For 10 crystals that contain erbium we collect here the net spin moment per atom outside the frozen 4f shells and volume per atom, obtained from calculations with PBE in VASP 6.6.1. Unlike the other columns, the mean atomic mass is not calculated but read off from the formula.

```
crystal,structure,"net moment per atom, without frozen 4f (μB)",mean atomic mass (u),volume per atom (Å³)
ErCo12B6,R-3m,0.369,49.4,9.8
Er3VBeS7,P6_3,0.146,65.5,19.6
ErAl2Ni9,P4/mmm,0.137,62.5,12.1
ErIn2Ni9,P4/mbm,0.118,77.1,13.5
Er3GaCoS7,P6_3,0.083,71.2,19.9
Er12V2In3,I4/mmm,0.069,144.3,27.3
Er2NiSiGe,C2/m,0.002,98.8,18.9
Er4FeGe,P4/mcc,0.000,132.9,24.1
Er4Ga12Ni,Im-3m,0.000,92.0,18.4
RbErFe4As4,Cmmm,0.000,77.6,17.7
```

Crystals with a higher mean atomic mass mostly show a smaller net spin moment per atom outside the frozen 4f shells, even if a few do not follow this pattern. One exception is Er12V2In3: its mean atomic mass of 144.3 u is higher than that of Er4Ga12Ni (92.0 u), but its net spin moment per atom outside the frozen 4f shells, 0.069 μB, is larger than the 0.000 μB of Er4Ga12Ni. Another case is Er2NiSiGe compared with RbErFe4As4. Although Er2NiSiGe has a higher mean atomic mass (98.8 u versus 77.6 u), its net spin moment per atom outside the frozen 4f shells (0.002 μB) is larger than that of RbErFe4As4 (0.000 μB).